## A survey of band gaps in crystals that contain carbon

Using GPAW 26.7.0 with TASK, the band gaps were calculated for 11 crystals that contain carbon, and the results are gathered in the table. All calculations start from structures that had already been relaxed with PBE. The mean atomic mass is not a calculated result but follows directly from the chemical formula.

```
crystal,mean atomic mass (u),band gap (eV)
HfC (zinc blende),95.25,0.94
In2TeC (R3m),92.31,0.00
SnC (zinc blende),65.36,1.10
SnC (P3m1),65.36,1.18
SiSnC2 (P3m1),42.70,1.66
TiC (zinc blende),29.94,1.03
Si3GeC4 (P3m1),25.62,2.72
TiSiC2 (R3m),24.99,1.86
SiC (wurtzite),20.05,3.07
Si3CO8 (C2/m),18.69,4.31
BC2N (Pmm2),12.21,2.14
```

There is a general trend for the mean atomic mass to be lower where the band gap is larger. Not every crystal follows this pattern. Compare SnC (P3m1) and TiC, whose band gap values are 1.18 eV and 1.03 eV, respectively. Although the band gap of SnC (P3m1) is larger, its mean atomic mass (65.36 u) is higher than that of TiC (29.94 u). Of all entries, Si3CO8 shows the largest band gap, 4.31 eV, and In2TeC the smallest, 0.00 eV. The mean band gap is 2.72 eV among the 5 crystals that contain silicon and 1.06 eV among the rest.